In this section we look at 7 crystals that contain zirconium, whose volume per atom, effective electron mass and density were calculated with PBEsol in VASP and are given in the table below.

| crystal | volume per atom (Å³) | electron mass (mₑ) | density (g/cm³) |
|---|---|---|---|
| ZrTiO4 (Pnc2) | 11.236 | 2.6 | 5.00 |
| ZrTi3O8 (Immm) | 10.938 | 1.0 | 4.59 |
| SrZr2SnO6 (Amm2) | 14.309 | 0.7 | 5.63 |
| NaZr2AlO6 (Pmm2) | 13.312 | 0.5 | 4.10 |
| Zr2SN2 (P-3m1) | 14.256 | 0.4 | 5.65 |
| Cs2Zr2Au2PN3 (Fmm2) | 26.262 | 0.3 | 5.79 |
| ZrSiPb2O6 (P4mm) | 12.358 | 0.3 | 8.46 |

Of the crystals in the table, ZrSiPb2O6 has the highest density, 8.46 g/cm³, and NaZr2AlO6 the lowest, 4.10 g/cm³. We can see a general tendency here: where the effective electron mass is larger, the density is mostly lower. ZrTiO4 is one case that doesn't fit. Its effective electron mass of 2.6 mₑ is larger than the 0.5 mₑ of NaZr2AlO6. Its density of 5.00 g/cm³ is higher than the 4.10 g/cm³ of NaZr2AlO6.